Using GPAW at the PBE+D3(BJ) level, the band gap, electron affinity and ionisation energy were obtained for 8 films that contain hydrogen. They are listed below. The crystal structures had previously been relaxed with PBEsol.

| crystal | crystal structure | film | band gap (eV) | electron affinity (eV) | ionisation energy (eV) |
|---|---|---|---|---|---|
| Sr2MgH6(10-10) | P-3m1 | 18.7 Å | 1.7 | 1.196 | 2.859 |
| Li2HCl(10-10) | R-3m | 5.8 Å | 4.1 | 1.276 | 5.360 |
| NaHO(010) | P2_1/m | 6.7 Å | 2.7 | 1.478 | 4.145 |
| Mg3H2Cl2F2(100) | – | 7 Å, F at the surface | 4.7 | 2.031 | 6.747 |
| Mg3H2Cl4(100) | – | 7 Å, Cl at the surface | 4.5 | 3.140 | 7.590 |
| Mg3H2Br2Cl2(100) | – | 7 Å, Br at the surface | 4.1 | 3.171 | 7.318 |
| Mg3H2I2Cl2(100) | – | 7 Å, I at the surface | 2.5 | 3.187 | 5.668 |
| BaPbH6(11-20) | R-3m | 10.9 Å | 0.3 | 4.382 | 4.685 |

- Of all the entries, Mg3H2Cl4(100) has the highest ionisation energy, at 7.590 eV. The lowest is that of Sr2MgH6(10-10), at 2.859 eV.
- There is a general tendency for the band gap to increase with the ionisation energy.
- Compare Mg3H2Cl4(100) with Mg3H2Cl2F2(100): the ionisation energy is 7.590 eV and 6.747 eV respectively, so Mg3H2Cl4(100) has the higher ionisation energy, yet its band gap is smaller (4.5 eV against 4.7 eV).
- Splitting the table, the 5 crystals that contain chlorine average 6.537 eV in ionisation energy, while the others average 3.896 eV.